r2SCAN calculations with VASP were performed for 7 crystals that contain ruthenium, and the resulting density of states near the Fermi level and density are given in the table.

```
crystal             DOS within 0.2 eV of the Fermi level (states/eV per atom)  density (g/cm³)
Sr2CaRuO6 (I4/m)                                                         0.31             5.02
Ba2ZrRuO6 (P4/mmm)                                                       0.21             6.71
YRu2Ge2 (I4/mmm)                                                         0.48             8.19
Al4Ir2Ru2Mo (P3m1)                                                       0.70             8.66
IrRuSiGe (P2_1)                                                          0.66            11.44
NiPtRu2 (P-6m2)                                                          1.20            14.16
RuW (R-3m)                                                               0.90            15.93
```

A higher density of states near the Fermi level is generally accompanied by a higher density, although the trend is not strict. One counterexample is found in Sr2CaRuO6, whose density of states near the Fermi level is higher than that of Ba2ZrRuO6 (0.31 states/eV per atom against 0.21 states/eV per atom) while its density is lower (5.02 g/cm³ against 6.71 g/cm³). Among the crystals listed, NiPtRu2 exhibits the highest density of states near the Fermi level, at 1.20 states/eV per atom, while Ba2ZrRuO6 exhibits the lowest, at 0.21 states/eV per atom.